In the table that follows, 7 crystals that contain tellurium are listed together with their formation energy and density of states near the Fermi level, as calculated with rev-vdW-DF2 in VASP 6.6.1.

```
crystal,structure,formation energy (eV/atom),DOS within 0.2 eV of the Fermi level (states/eV per atom)
Sc2GeTe4,R-3m,-0.29,1.0
WSnTe4,P3m1,0.12,0.6
HfMoTe2S2,P-6m2,-0.68,0.5
VSnTe3Se,P3m1,-0.15,0.5
Mn2Sb2Te5,P-3m1,-0.05,0.3
ZrPt2Te3Se3,Cm,-0.59,0.3
GeTe,Cmcm,0.01,0.3
```

Within this set of crystals, the density of states near the Fermi level shows no evident dependence on the formation energy. The values of the formation energy extend from -0.68 eV/atom, obtained for HfMoTe2S2, up to 0.12 eV/atom, obtained for WSnTe4.